# Calculated band gap, electron affinity and ionisation energy for films with (110) faces

The 11 films with (110) faces in this table are compared by band gap, electron affinity and ionisation energy. The calculations used HSE06+D3(BJ) and were run in VASP. Structural relaxation preceded the calculations and was done with PBE.

| crystal | crystal structure | film | band gap (eV) | electron affinity (eV) | ionisation energy (eV) |
|---|---|---|---|---|---|
| HgSe(110) | zinc blende | 19.9 Å | 0.52 | 5.28 | 5.8 |
| Al5As3P2(110) | – | 10 Å, P at the surface | 1.46 | 4.42 | 5.9 |
| Al5Sb2As3(110) | – | 10 Å, Sb at the surface | 0.89 | 4.31 | 5.2 |
| AlAs(110) | zinc blende | 8.1 Å | 1.87 | 3.98 | 5.8 |
| InAs(110) | zinc blende | 8.7 Å | 1.40 | 3.89 | 5.3 |
| CuCl(110) | zinc blende | 9.6 Å | 2.70 | 3.77 | 6.5 |
| InSb(110) | zinc blende | 9.3 Å | 1.29 | 3.66 | 4.9 |
| SrTe(110) | rock salt | 7.1 Å | 1.65 | 2.60 | 4.3 |
| LuN(110) | rock salt | 10.1 Å | 1.56 | 2.11 | 3.7 |
| KBH4(110) | F-43m | 4.7 Å | 6.59 | 1.09 | 7.7 |
| CsCl(110) | rock salt | 17.5 Å | 5.32 | 1.08 | 6.4 |

There is a general tendency for the electron affinity to be smaller where the band gap is larger. AlAs(110) and InSb(110) run against this tendency. Although the band gap of AlAs(110) is larger, 1.87 eV as against 1.29 eV, its electron affinity (3.98 eV) is larger than that of InSb(110) (3.66 eV). A further case is given by CuCl(110), whose band gap is 2.70 eV and thus larger than that of LuN(110) (1.56 eV). Its electron affinity, however, is larger: 3.77 eV for CuCl(110) against 2.11 eV for LuN(110). Of the crystals in the table, 4 contain arsenic. Their mean electron affinity is 4.15 eV, against 2.80 eV for the remaining crystals. HgSe(110) has the largest electron affinity in the table (5.28 eV). The smallest electron affinity is found for CsCl(110) (1.08 eV).